### Computed volume per atom and density of selected crystals that contain beryllium

Below are the volume per atom and density of 13 crystals that contain beryllium. They were calculated, not measured. The method was PBE, and the program was GPAW 26.7.0. The mean atomic mass is not a result of the calculations. It follows from the formula.

```
crystal        structure  mean atomic mass (u)  volume per atom (Å³)  density (g/cm³)
BeH2              P3_121                  3.68                 7.823             0.78
MnBe12            I4/mmm                 12.54                 8.210             2.54
Be2AlN2Cl          P-6m2                 18.08                 9.687             3.10
Be5Al4Fe2           C2/m                 24.06                11.415             3.50
BeCl2             P3_121                 26.64                21.875             2.02
Li2Be2TeC           P4mm                 28.59                13.199             3.60
Be4Si3GeAs4P4         Cm                 38.53                18.358             3.49
ZrBeSi          P6_3/mmc                 42.77                14.588             4.87
La2Be3P4           P-6m2                 47.64                22.407             3.53
Be2Cd2TeS3          P3m1                 58.33                21.988             4.41
Zn3BeTe4            Amm2                 89.44                27.574             5.39
BeCd2Te2Se          P3m1                 94.67                29.157             5.39
BePt2Si          Heusler                106.81                13.127            13.51
```

The volume per atom ranges from 7.823 Å³ for BeH2 to 29.157 Å³ for BeCd2Te2Se. In most pairs of crystals, the one with the larger volume per atom also has the higher mean atomic mass.

An exception appears with BeCl2 and BePt2Si. With 21.875 Å³, BeCl2 has the larger volume per atom, while BePt2Si has 13.127 Å³. The mean atomic mass of BeCl2, 26.64 u, is lower than the 106.81 u of BePt2Si. Compare Li2Be2TeC with BePt2Si. Their volumes per atom nearly match, 13.199 Å³ against 13.127 Å³. Their mean atomic masses, 28.59 u and 106.81 u, are clearly apart. Split the table into the 4 crystals that contain tellurium and the others. The mean volume per atom is 22.980 Å³ in the first group. It is 14.166 Å³ in the second.